**Table of elastic constant C11, minimum optical phonon frequency, Young's modulus and bulk modulus for crystals that contain gallium**

I computed the elastic constant C11, minimum optical phonon frequency, Young's modulus and bulk modulus of 11 crystals that contain gallium at the SevenNet-0 level with SevenNet 0.13.0, and the table below summarizes the values.

```
crystal	C11 (GPa)	min. optical phonon at Γ (cm⁻¹)	Young's modulus (GPa)	bulk modulus (GPa)
Al4GaP5 (I-4)	117	121	81.09	82.29
AlGaInN3 (I4mm)	400	88	187.89	165.41
GaAuSn2O6 (R3)	237	71	79.26	133.11
AlGa2AsP2 (P3m1)	116	67	81.79	74.03
Ga5AsP4 (I-4m2)	110	60	75.68	70.12
AlGaCdSe4 (I-4)	40	58	39.13	28.26
Al2GaBAs4 (P3m1)	100	51	77.20	67.43
Zr2GaC (P6_3/mmc)	172	48	113.02	120.36
ScGaInAs3 (P3m1)	71	43	43.45	49.92
GaInCu2O4 (P-3m1)	166	34	87.44	138.01
Sr2GaAuO4 (P4/mmm)	215	-62	120.69	100.46
```

- In this table I see no clear relation between the elastic constant C11 and the minimum optical phonon frequency.
- The mean minimum optical phonon frequency is 14 cm⁻¹ among the 3 crystals that contain oxygen and 67 cm⁻¹ among the others.
- In this set, the minimum optical phonon frequency is highest for Al4GaP5 and lowest for Sr2GaAuO4.

Negative entries in the phonon table stand for imaginary frequencies. Where one appears, I take it to mean that the structure is not stable as given.